### Maximum shift of a host atom and maximum gap near the Fermi level for a set of cadmium interstitials in crystals that contain selenium

Each of the 6 cadmium interstitials in crystals that contain selenium in the table was calculated with PBEsol using VASP 6.6.1, and the columns give their maximum shift of a host atom and maximum gap near the Fermi level.

```
crystal     crystal structure                                                                    defect  max. shift of a host atom (Å)  max. gap near the Fermi level (eV)
Cd2TeSe                 P-4m2                                         Cd interstitial, cell of 33 atoms                          0.118                                0.23
Cd4TeSe2S                  Pm  Cd interstitial, −1% biaxial strain in the (001) plane, cell of 33 atoms                          0.178                                0.25
Cd2SeS                   P3m1                                         Cd interstitial, cell of 37 atoms                          0.160                                0.32
Cd4Te3Se                P-43m                                         Cd interstitial, cell of 33 atoms                          0.144                                0.41
CdHgSeS                   R3m                                         Cd interstitial, cell of 29 atoms                          1.190                                0.47
Cd5HgSe3S3               P3m1                                         Cd interstitial, cell of 37 atoms                          1.761                                0.55
```

If the crystals are compared in pairs, the one with the larger maximum gap near the Fermi level mostly has the larger maximum shift of a host atom too. The Cd interstitial in Cd4Te3Se and the Cd interstitial in Cd4TeSe2S go against this trend. The Cd interstitial in Cd4Te3Se has the larger maximum gap near the Fermi level of the two (0.41 eV against 0.25 eV), yet its maximum shift of a host atom, 0.144 Å, is smaller than that of the Cd interstitial in Cd4TeSe2S, 0.178 Å. Among the entries, 3 crystals contain tellurium. Their maximum gap near the Fermi level averages 0.30 eV, while the others average 0.45 eV. The maximum gap near the Fermi level ranges from 0.23 eV for the Cd interstitial in Cd2TeSe to 0.55 eV for the Cd interstitial in Cd5HgSe3S3.